**Shear modulus, mean nearest-neighbour distance and elastic constant C44 in crystals of space group P4/nmm**

For 19 crystals of space group P4/nmm, the shear modulus, mean nearest-neighbour distance and elastic constant C44 were calculated with PBEsol using VASP, and the results are collected in the following table.

| crystal | shear modulus (GPa) | mean nearest-neighbour distance (Å) | C44 (GPa) |
|---|---|---|---|
| HfTiC2 | 186 | 2.16 | 167 |
| TiCuMo | 85 | 2.61 | 77 |
| HfAu | 70 | 2.82 | 92 |
| HfTiSi | 70 | 2.67 | 95 |
| HfGeTe | 68 | 2.83 | 79 |
| ZrCuSn2 | 50 | 2.79 | 50 |
| ZrTiAg | 43 | 2.83 | 56 |
| YTiGa | 37 | 2.82 | 41 |
| LaCuSb2 | 35 | 2.90 | 36 |
| CaHfN2 | 28 | 2.10 | 38 |
| LuBrO | 23 | 2.46 | 8 |
| BaLiTeF | 23 | 2.70 | 30 |
| LaGaRu | 22 | 2.69 | 5 |
| InBi | 20 | 3.11 | 31 |
| CsCdP | 16 | 2.97 | 13 |
| RbCdSb | 12 | 3.18 | 9 |
| MgTlBi | 10 | 3.09 | 4 |
| CaZnSbF | 10 | 2.54 | 1 |
| MgInBi | 9 | 3.06 | 3 |

In this set, HfTiC2 stands at the top in shear modulus, with 186 GPa, and MgInBi at the bottom, with 9 GPa. The elastic constant C44 and the shear modulus tend to rise together: most crystals with a higher elastic constant C44 also have a higher shear modulus. A case that does not fit is that of InBi and LuBrO. The elastic constant C44 is 31 GPa for InBi and 8 GPa for LuBrO, and the shear modulus is 20 GPa and 23 GPa, so the crystal with the higher elastic constant C44 here has the lower shear modulus. Averaged over the 5 crystals that contain hafnium, the shear modulus is 84 GPa. For the remaining crystals the mean is 28 GPa.